## Mean nearest-neighbour distance and surface energy of films with (010) faces

SevenNet-0 calculations in SevenNet gave the mean nearest-neighbour distance and surface energy listed here for 14 films with (010) faces.

```
crystal         crystal structure    film  mean nearest-neighbour distance (Å)  surface energy (J/m²)
FeCoB2(010)                  Amm2   7.2 Å                                1.952                   2.43
TiO2(010)                    Pbca   9.3 Å                                1.863                   0.75
TaNb(010)                    Cmmm  13.9 Å                                2.807                   2.35
SiO2(010)                  Pna2_1  10.6 Å                                1.600                   1.88
NiCu2Pt(010)                 C2/m   5.3 Å                                2.446                   1.84
Zr3CN2(010)                  Immm   9.3 Å                                2.243                   1.31
CoNiSiGe(010)              Pmc2_1   5.8 Å                                2.279                   1.68
TiTa4WC6(010)                C2/m   4.7 Å                                2.165                   3.02
ZrTiO4(010)                P2_1/m   7.7 Å                                1.875                   0.46
VFeB2(010)                   Amm2   9.0 Å                                1.947                   2.85
NiPtGe2(010)               Pmc2_1  12.1 Å                                2.424                   1.19
TaGaO4(010)                Pmc2_1  15.0 Å                                1.954                   0.31
YSc2In2N5(010)               Immm   9.3 Å                                2.270                   0.84
ZrTiSi2(010)               Pmc2_1  15.3 Å                                2.529                   2.03
```

In this table, mean nearest-neighbour distance and surface energy show no clear relation. TaNb(010) tops the table in mean nearest-neighbour distance with 2.807 Å, while SiO2(010) is at the bottom with 1.600 Å.